# Crystals that contain phosphorus: elastic constant C11, elastic constant C44 and transverse speed of sound

Listed below are the elastic constant C11, elastic constant C44 and transverse speed of sound of 17 crystals that contain phosphorus. All values were calculated with MACE-MPA-0 using MACE.

```
crystal       structure  C11 (GPa)  C44 (GPa)  transverse speed of sound (km/s)
BaZrPI              R3m       56.1      20.67                               1.8
Hg3P2             Pn-3m       66.0      12.02                               1.2
Zn3Sb2P4          P-43m       71.3       4.82                               1.3
SnSbPS6              R3       83.1      16.24                               2.1
MgAg6P4           P-6m2       86.8       8.17                               0.9
SrAg4P2            R-3m      112.6      22.16                               1.7
GaP         zinc blende      120.6      50.65                               3.2
Ga5P4N              R3m      134.5      37.20                               3.0
MgZn2P2           P-3m1      135.6      22.95                               2.7
Al2In3P5            R3m      135.8      29.39                               3.0
Al8As4P3N           R3m      137.6      31.90                               3.3
Al3As2P           I-4m2      148.0      51.93                               3.4
BaBe2P2          I4/mmm      152.1      31.98                               3.1
Al2In4PN5          P3m1      172.3      42.18                               2.9
Nb6As5P           P-62m      240.3     140.04                               3.7
TiFeP      half-Heusler      248.0      44.08                               2.8
NbP2             I4/mmm      364.5      69.02                               4.1
```

The transverse speed of sound ranges from 0.9 km/s for MgAg6P4 to 4.1 km/s for NbP2. A tendency is seen for the transverse speed of sound to be higher in crystals whose elastic constant C44 is higher. TiFeP does not follow this tendency. Compared with Al8As4P3N, it has the higher elastic constant C44 (44.08 GPa against 31.90 GPa), but the lower transverse speed of sound (2.8 km/s against 3.3 km/s). SrAg4P2 and SnSbPS6 also run counter to the tendency, since for SrAg4P2 a higher elastic constant C44 (22.16 GPa vs. 16.24 GPa for SnSbPS6) is accompanied by a lower transverse speed of sound (1.7 km/s vs. 2.1 km/s for SnSbPS6). It cannot be concluded from these calculations that all of the crystals can be made. Several exist only on paper.